We look at 10 crystals that contain zirconium. The table gives their mean nearest-neighbour distance and bulk modulus. The values were calculated in UPET with PET-OMat-S.

| crystal | mean nearest-neighbour distance (Å) | bulk modulus (GPa) |
|---|---|---|
| ZrTi4N5 (I4/m) | 2.10 | 256.5 |
| Zr2TiN3 (P2/m) | 2.21 | 239.8 |
| ZrMo2N3 (P6_322) | 2.21 | 289.3 |
| ZrHf2BCN (Pm) | 2.32 | 205.7 |
| CaZrCo4Si4 (C2/m) | 2.38 | 146.7 |
| Zr4Al2CN (P-3m1) | 2.46 | 123.3 |
| Zr2NbNiSi4 (Pm) | 2.49 | 144.8 |
| ZrTa3Si4 (Pmmm) | 2.64 | 154.7 |
| Zr12MnNiTe4 (P-62m) | 2.82 | 105.4 |
| YZrPt4 (F-43m) | 2.84 | 177.9 |

There is a trend. A larger mean nearest-neighbour distance tends to go with a lower bulk modulus. Compare YZrPt4 and Zr4Al2CN. The mean nearest-neighbour distance is larger for YZrPt4, 2.84 Å against 2.46 Å. Still, the bulk modulus of YZrPt4 is higher, 177.9 GPa against 123.3 GPa. The bulk modulus ranges from 105.4 GPa for Zr12MnNiTe4 to 289.3 GPa for ZrMo2N3. The mean bulk modulus is 222.9 GPa for the 5 crystals that contain nitrogen. For the others it is 145.9 GPa.